**Films that contain niobium and their computed density of states near the Fermi level and mean nearest-neighbour distance**

For 9 films that contain niobium, we calculated density of states near the Fermi level and mean nearest-neighbour distance with PBE as implemented in the unnamed plane-wave code, and the results are collected below.

| crystal | crystal structure | film | DOS within 0.2 eV of the Fermi level (states/eV per atom) | mean nearest-neighbour distance (Å) |
|---|---|---|---|---|
| NbMo(010) | Cmmm | 6.9 Å | 1.05 | 2.7378 |
| TiNb3N4(11-20) | P-6m2 | 7.4 Å | 0.52 | 2.1074 |
| NbC(001) | rock salt | 4.5 Å | 0.37 | 2.1393 |
| Zr2Nb3N5(11-20) | – | 8 Å, Zr at the surface | 0.66 | 2.1364 |
| LiZrNbCu(010) | Pmm2 | 6.5 Å | 1.03 | 2.6576 |
| Hf2Nb3C5(001) | – | 11 Å, Hf at the surface | 0.31 | 2.2078 |
| NbMo5(100) | – | 8 Å, Mo at the surface | 0.86 | 2.5884 |
| SrNb2PbO6(100) | I-42m | 8.6 Å | 0.30 | 2.0802 |
| Nb2WCN2(11-20) | P3m1 | 8.8 Å | 0.52 | 2.1365 |

Of all entries, NbMo(010) has the highest density of states near the Fermi level, at 1.05 states/eV per atom, and SrNb2PbO6(100) the lowest, at 0.30 states/eV per atom. There is a clear tendency in the table for a higher density of states near the Fermi level to come with a larger mean nearest-neighbour distance. The tendency does not hold for Zr2Nb3N5(11-20) and Hf2Nb3C5(001). The density of states near the Fermi level is 0.66 states/eV per atom for Zr2Nb3N5(11-20) and 0.31 states/eV per atom for Hf2Nb3C5(001), while the mean nearest-neighbour distance is 2.1364 Å and 2.2078 Å respectively, so the mean nearest-neighbour distance of Zr2Nb3N5(11-20) is smaller. If we split the table, the 3 crystals that contain carbon average 0.40 states/eV per atom in density of states near the Fermi level, the remaining ones 0.74 states/eV per atom.